# Calculated substitution energy, gap between filled and empty levels and change in volume per atom for arsenic-doped crystals

The substitution energy, gap between filled and empty levels and change in volume per atom of 10 arsenic-doped crystals were calculated with HSE06, using the unnamed code, and are collected in the table.

| crystal | crystal structure | defect | substitution energy (eV) | gap between filled and empty levels (eV) | change in volume (%) |
|---|---|---|---|---|---|
| ZrSiO4 | I4_1/a | As-doped, cell of 24 atoms | 9.3 | 1.6 | 7.701 |
| TiO2 | I4_1/amd | As-doped, cell of 30 atoms | 7.7 | 1.6 | 6.409 |
| MgGeN2 | Pna2_1 | As-doped, cell of 32 atoms | 2.7 | 3.1 | 5.113 |
| AgBC4N4 | P-43m | As-doped, cell of 40 atoms | 2.3 | 4.9 | 3.106 |
| ZnGa2O4 | spinel | As-doped, cell of 28 atoms | 4.1 | 2.1 | 2.428 |
| WSi2 | P6_222 | As-doped, cell of 27 atoms | 2.1 | 0.0 | 1.155 |
| Cu3PSe4 | I-42m | As-doped, cell of 32 atoms | 0.2 | 0.9 | 1.014 |
| Sr5TeSe4 | I4/m | As-doped, cell of 40 atoms | 3.1 | 1.0 | 0.318 |
| CaP | P-62m | As-doped, cell of 72 atoms | 0.0 | 1.0 | 0.249 |
| In4CuAg3Te8 | P-4 | As-doped, cell of 32 atoms | 1.4 | 0.0 | −1.638 |

With 9.3 eV, As-doped ZrSiO4 shows the highest substitution energy of the crystals listed, whereas As-doped CaP shows the lowest substitution energy, 0.0 eV. Crystals with a larger change in volume per atom tend to have a higher substitution energy.

As-doped MgGeN2 and As-doped ZnGa2O4 depart from this tendency. As-doped MgGeN2 has the larger change in volume per atom (5.113 % against 2.428 %), yet its substitution energy (2.7 eV) is lower than that of As-doped ZnGa2O4 (4.1 eV). As-doped AgBC4N4 and As-doped Sr5TeSe4 do not follow the tendency either. The change in volume per atom of As-doped AgBC4N4 (3.106 %) is larger than that of As-doped Sr5TeSe4 (0.318 %), and the substitution energy of As-doped AgBC4N4 (2.3 eV) is nevertheless lower than that of As-doped Sr5TeSe4 (3.1 eV). For the 3 crystals that contain oxygen, the substitution energy averages 7.0 eV. The other crystals average 1.7 eV. All defects are taken as neutral. Their energies are given for atoms exchanged with the pure elements.